**Worked example: distance to the site's neighbours and change in volume per atom for point defects in crystals that contain nitrogen**

Each row of the table is one of 10 point defects in crystals that contain nitrogen. The columns give distance to the site's neighbours and change in volume per atom, calculated with MACE-MPA-0 and the program MACE.

<table>
<tr><th>crystal</th><th>crystal structure</th><th>defect</th><th>mean distance to neighbours (Å)</th><th>change in volume (%)</th></tr>
<tr><td>TaNbN2</td><td>P-6m2</td><td>W-doped, cell of 48 atoms</td><td>2.21</td><td>−0.4</td></tr>
<tr><td>ZrHfN2</td><td>P-6m2</td><td>11.1% Na</td><td>2.36</td><td>0.2</td></tr>
<tr><td>TiNb2CN2</td><td>I4mm</td><td>25% O</td><td>2.25</td><td>0.2</td></tr>
<tr><td>GaAlN2</td><td>Pmn2_1</td><td>C-doped, cell of 32 atoms</td><td>1.94</td><td>0.7</td></tr>
<tr><td>Ti3Sn3N8</td><td>P-6</td><td>4.17% C</td><td>1.92</td><td>0.7</td></tr>
<tr><td>Zr2HfN3</td><td>C2/m</td><td>16.7% O</td><td>2.40</td><td>1.2</td></tr>
<tr><td>SiGe5N8</td><td>I-4</td><td>12.5% O</td><td>1.96</td><td>2.4</td></tr>
<tr><td>InBSbN</td><td>P3m1</td><td>25% Si, −1.2% biaxial strain in the (0001) plane</td><td>1.96</td><td>2.8</td></tr>
<tr><td>AlGa2N3</td><td>Cm</td><td>P-doped, cell of 36 atoms</td><td>2.21</td><td>4.0</td></tr>
<tr><td>Hf2Ti3C2N3</td><td>Cm</td><td>25% Si</td><td>2.42</td><td>5.1</td></tr>
</table>

The change in volume per atom ranges from −0.4 % for W-doped TaNbN2 to 5.1 % for Hf2Ti3C2N3 with 25% Si. So Hf2Ti3C2N3 with 25% Si has the largest value, and W-doped TaNbN2 has the smallest. Plotting the distance to the site's neighbours against the change in volume per atom would give a scattered picture. In this table the two show no clear connection.